The formation energy and mean nearest-neighbour distance given here for 11 crystals that contain hafnium are results of LDA calculations carried out with SIESTA 5.4.2.

```
crystal	structure	formation energy (eV/atom)	mean nearest-neighbour distance (Å)
HfTiO4	I4_1md	-3.735	1.949
RbHf2AlSO5	Pmmm	-2.898	2.080
BaSrHf2O6	Imm2	-3.898	2.163
ZrHfTi4N6	C2	-2.383	2.110
Hf2Ta	P3m1	0.132	2.838
Hf2NbWC4	C2/m	-0.737	2.208
Hf2Ru3N5	I4/mmm	-0.898	2.098
ZrHfSn2O6	P4/mmm	-2.853	2.204
ScHfV2Al4Sb4	C222	-0.180	2.738
HfRu2PbO6	P4/mmm	-1.618	2.078
Zr3HfO8	P-42m	-3.961	2.060
```

A tendency is seen for the mean nearest-neighbour distance to be larger in crystals whose formation energy is higher. An exception is HfRu2PbO6: its formation energy is higher than that of BaSrHf2O6 (-1.618 eV/atom against -3.898 eV/atom), yet its mean nearest-neighbour distance is smaller (2.078 Å against 2.163 Å).